Table of minimum optical phonon frequency, volume per atom, formation energy and shear modulus for crystals of space group C2/m

The table lists the minimum optical phonon frequency, volume per atom, formation energy and shear modulus of 10 crystals of space group C2/m, calculated with PET-OMat-S in UPET.

```
crystal  min. optical phonon at Γ (cm⁻¹)  volume per atom (Å³)  formation energy (eV/atom)  shear modulus (GPa)
CoNi2Cu                           133.08                  11.0                      0.0547                81.91
FeCoNi                            120.15                  11.1                     -0.0119                79.54
Sc7AlN8                           140.89                  11.2                     -1.8417               146.15
Co2Rh                              74.07                  12.1                      0.0602                90.34
TiNi4W                            126.27                  12.3                     -0.2530                77.16
NiRuSi4                            99.10                  14.0                     -0.3842                55.49
Pt6WMo2                            72.24                  15.4                     -0.3699               121.70
Re2W5                              78.91                  15.9                      0.0705               134.08
TaNbAl6                           133.77                  16.0                     -0.3702                91.82
AgAuPd2                            79.31                  16.5                     -0.0877                41.42
```

Across these crystals, shear modulus and volume per atom do not follow each other in any clear way. The shear modulus of Co2Rh and of TaNbAl6 is almost equal, 90.34 GPa and 91.82 GPa, yet the volume per atom differs clearly, 12.1 Å³ against 16.0 Å³.